# Computed volume per atom, bulk modulus and longitudinal speed of sound for crystals of space group Cm

This brief records the volume per atom, bulk modulus and longitudinal speed of sound calculated for 9 crystals of space group Cm. All values came from CHGNet 0.3.0 calculations run in the chgnet package.

```
crystal       volume per atom (Å³)  bulk modulus (GPa)  longitudinal speed of sound (km/s)
ZnCoO2                      12.363               97.46                                4.97
CdCo2O3                     13.705               89.54                                4.50
Hf2TiNbO8                   14.026              132.91                                5.24
MgCdCu4O6                   12.516              115.18                                4.84
MgMnSO                      14.321               87.86                                5.98
Ca2Fe2BrClO4                17.448               48.92                                4.57
MgCdCo4O6                   12.966               87.52                                4.80
W3MoO12                     14.505              142.83                                5.81
ZnCdO2                      14.596              102.78                                4.76
```

In this set, the volume per atom did not follow the longitudinal speed of sound in any clear way. The 3 crystals that contain cobalt had a mean volume per atom of 13.011 Å³. The others had a mean of 14.569 Å³. Of all entries, Ca2Fe2BrClO4 gave the largest volume per atom (17.448 Å³) and ZnCoO2 the smallest (12.363 Å³). The calculations gave no information on whether each crystal can actually be made. Some of them exist only on paper.